**Results for crystals that contain hafnium: minimum optical phonon frequency, bulk modulus and volume per atom**

This table covers 10 crystals that contain hafnium. For each of them it gives the minimum optical phonon frequency, bulk modulus and volume per atom. The values come from SevenNet-l3i5 calculations run in SevenNet.

| crystal | structure | min. optical phonon at Γ (cm⁻¹) | bulk modulus (GPa) | volume per atom (Å³) |
|---|---|---|---|---|
| HfSi5Ge6 | Cm | 53.1 | 66.04 | 21.4 |
| HfIn2SiO7 | Cm | 68.6 | 111.64 | 14.0 |
| Ba3HfSn2O9 | P4/mmm | 71.2 | 145.58 | 14.7 |
| Zr2HfTaMo2 | Imm2 | 81.4 | 166.59 | 19.6 |
| Hf2CO | R-3m | 107.4 | 199.48 | 12.5 |
| HfTi2SiO8 | Pmmm | -174.9 | 227.44 | 10.7 |
| ZrHfVN3 | Imm2 | 127.5 | 250.84 | 11.0 |
| Zr2Hf3N5 | Immm | 86.2 | 255.77 | 11.9 |
| ZrHf3N4 | Pm-3m | 117.3 | 258.22 | 11.8 |
| HfTiCN | P4/mmm | 179.4 | 267.20 | 11.2 |

The table shows a tendency. A higher bulk modulus usually comes with a higher minimum optical phonon frequency. HfTi2SiO8 does not fit this pattern when set beside Ba3HfSn2O9. Its bulk modulus is higher, 227.44 GPa against 145.58 GPa. Its minimum optical phonon frequency is lower, -174.9 cm⁻¹ against 71.2 cm⁻¹.

No crystal in the table exceeds the minimum optical phonon frequency of HfTiCN, which is 179.4 cm⁻¹. None falls below that of HfTi2SiO8, which is -174.9 cm⁻¹. Taken together, the 3 crystals that contain silicon average -17.7 cm⁻¹ in minimum optical phonon frequency. The remaining crystals average 110.1 cm⁻¹. Negative entries in the phonon table stand for imaginary frequencies. An imaginary frequency means that the structure is not stable in this form. Not every crystal listed has necessarily been made. Some exist only on paper. Calculations of this kind cannot decide the question.